**Results for films with (010) faces: ionisation energy and minimum direct gap**

Each of the 9 films with (010) faces below was calculated with r2SCAN in VASP, and the table gives the resulting ionisation energy and minimum direct gap. The crystal structures were relaxed beforehand with PBEsol, a different method from the one used for these values.

\begin{tabular}{lrrrr}
\hline
crystal & crystal structure & film & ionisation energy (eV) & minimum direct gap (eV) \\
\hline
CaMgSi(010) & Pnma & 6.6 Å & 3.74 & 0.4 \\
Si2Ge2H(010) & – & 13 Å, H-capped, H at the surface & 4.53 & 0.9 \\
Si2Ge3C(010) & Cm & 7.2 Å & 4.98 & 0.5 \\
Cd5Te4Se(010) & R3m & 9.1 Å & 5.59 & 1.8 \\
AlGa2AsP2(010) & Cm & 7.8 Å & 5.61 & 1.6 \\
Li2AgCl3(010) & Immm & 13.1 Å & 5.81 & 3.5 \\
Cd2SnO4(010) & Pbam & 14.9 Å & 6.05 & 1.0 \\
BaSeO3(010) & P2\_1/m & 8.5 Å & 6.21 & 4.0 \\
KClO3(010) & – & 11 Å, O at the surface & 7.08 & 5.7 \\
\hline
\end{tabular}

The highest ionisation energy in the set belongs to KClO3(010) at 7.08 eV, the lowest to CaMgSi(010) at 3.74 eV. On the whole, the ionisation energy rises with the minimum direct gap: where the minimum direct gap is larger, the ionisation energy tends to be higher too. Compare Cd5Te4Se(010) and Cd2SnO4(010): the minimum direct gap is 1.8 eV for Cd5Te4Se(010) and 1.0 eV for Cd2SnO4(010), while the ionisation energy is 5.59 eV and 6.05 eV. So here the larger minimum direct gap goes with the lower ionisation energy. Averaged over the 3 crystals that contain silicon, the ionisation energy is 4.42 eV. Over the rest it is 6.06 eV.